Results for crystals that contain tantalum: volume per atom, formation energy and maximum atomic spin moment

This table collects the volume per atom, formation energy and maximum atomic spin moment of 9 crystals that contain tantalum. The values come from PBE+U calculations carried out in VASP 6.6.1. Mean atomic masses are taken from the formulas, not from the calculations.

```
crystal              volume per atom (Å³)  mean atomic mass (u)  formation energy (eV/atom)  max. spin moment of an atom (μB)
Eu4Ta2O9 (P-3m1)                    15.69                  74.2                      -3.333                              6.74
Ta2Fe2O7 (I4_1/amd)                 12.51                  53.2                      -2.588                              3.79
RbGdTa2O7 (P4/mmm)                  15.54                  65.1                      -3.318                              6.84
TaCrCuO4 (P4_122)                   13.51                  51.5                      -2.262                              3.75
KTaMn3O9 (Pmn2_1)                   12.64                  37.8                      -2.184                              3.34
Ta2CrO7 (Cm)                        13.52                  52.6                      -2.907                              2.79
Ta6CrAg2O18 (C2/m)                  15.34                  60.8                      -2.815                              2.05
TaCr3Tl2O8 (R-3m)                   14.03                  62.4                      -2.071                              3.12
CsTa2CrO7 (Pmc2_1)                  14.63                  59.9                      -2.861                              3.02
```

Of all entries, Eu4Ta2O9 has the largest volume per atom, at 15.69 Å³. Ta2Fe2O7 has the smallest, at 12.51 Å³. The volume per atom and the mean atomic mass broadly increase together across the table. TaCrCuO4 and Ta2Fe2O7 depart from this. TaCrCuO4 has the larger volume per atom (13.51 Å³ against 12.51 Å³), yet its mean atomic mass is lower (51.5 u against 53.2 u).